Calculated work function, density of states near the Fermi level and surface energy for films that contain titanium

For 7 films that contain titanium, the work function, density of states near the Fermi level and surface energy given below were obtained from PBE calculations performed in GPAW.

```
crystal        crystal structure    film  work function (eV)  DOS within 0.2 eV of the Fermi level (states/eV per atom)  surface energy (J/m²)
TiNbP2(100)                 Imm2   6.6 Å                 4.6                                                      0.994                   2.36
HfTi3(110)                  Pmmm   4.9 Å                 4.0                                                      1.793                   1.65
Ti2PBr(11-20)              P-6m2  10.1 Å                 3.6                                                      0.857                   1.13
TiGe2(100)                  Fddd   6.3 Å                 4.0                                                      0.904                   1.54
TiMo(001)                 P2_1/m   5.1 Å                 3.4                                                      1.852                   2.30
TiAl2Cu(100)                Imm2   8.2 Å                 3.7                                                      0.884                   1.38
TiW2(010)                   Cmmm  13.5 Å                 4.5                                                      1.067                   2.65
```

Among the entries, the highest density of states near the Fermi level belongs to TiMo(001), at 1.852 states/eV per atom, and the lowest to Ti2PBr(11-20), at 0.857 states/eV per atom. A higher surface energy generally goes with a higher density of states near the Fermi level in this set. TiNbP2(100) and HfTi3(110) depart from this tendency. TiNbP2(100) has the higher surface energy (2.36 J/m² against 1.65 J/m²), yet its density of states near the Fermi level (0.994 states/eV per atom) is lower than that of HfTi3(110) (1.793 states/eV per atom). Another exception is found in TiW2(010) relative to TiMo(001): the surface energy is higher for TiW2(010) (2.65 J/m² versus 2.30 J/m²), whereas the density of states near the Fermi level is lower for TiW2(010) (1.067 states/eV per atom versus 1.852 states/eV per atom).